Calculated values of transverse speed of sound, Poisson's ratio and volume per atom are given below for 12 crystals of three elements. All calculations were performed with PET-OMat-S in UPET 0.3.1.

| crystal | transverse speed of sound (km/s) | Poisson's ratio | volume per atom (Å³) |
|---|---|---|---|
| Hg3SeS2 (P3m1) | 1.5 | 0.3389 | 28.23 |
| GaB3Sb4 (Amm2) | 2.9 | 0.2333 | 21.11 |
| Li2InPb (Heusler) | 1.5 | 0.2824 | 21.01 |
| Al3In5P8 (C2/m) | 2.1 | 0.3586 | 20.00 |
| Ag12SnSb3 (Fmm2) | 1.3 | 0.4037 | 19.70 |
| Nb6CoRh (Pm-3) | 3.2 | 0.2959 | 16.93 |
| TaNbP2 (Cm) | 3.6 | 0.2616 | 16.06 |
| Mo6As5P (P-62m) | 3.7 | 0.2448 | 15.99 |
| AlCuAg2 (P3m1) | 1.7 | 0.3870 | 15.80 |
| TiCr2Ga5 (I4/mmm) | 2.8 | 0.1953 | 15.15 |
| LiAl2Ir (Heusler) | 2.8 | 0.3047 | 13.75 |
| Ti3Ta5C4 (P3m1) | 1.5 | 0.4418 | 13.51 |

Where the Poisson's ratio is higher, the transverse speed of sound is usually lower. An exception is seen for Al3In5P8 and Li2InPb: Al3In5P8 has the higher Poisson's ratio of the two (0.3586 against 0.2824), yet its transverse speed of sound is higher (2.1 km/s against 1.5 km/s). Against the tendency as well, a transverse speed of sound of 3.6 km/s is computed for TaNbP2, which is higher than the 2.8 km/s of TiCr2Ga5, although the Poisson's ratio of TaNbP2 (0.2616) is higher than that of TiCr2Ga5 (0.1953). At the top of the range in Poisson's ratio stands Ti3Ta5C4 with 0.4418. At the bottom stands TiCr2Ga5 with 0.1953.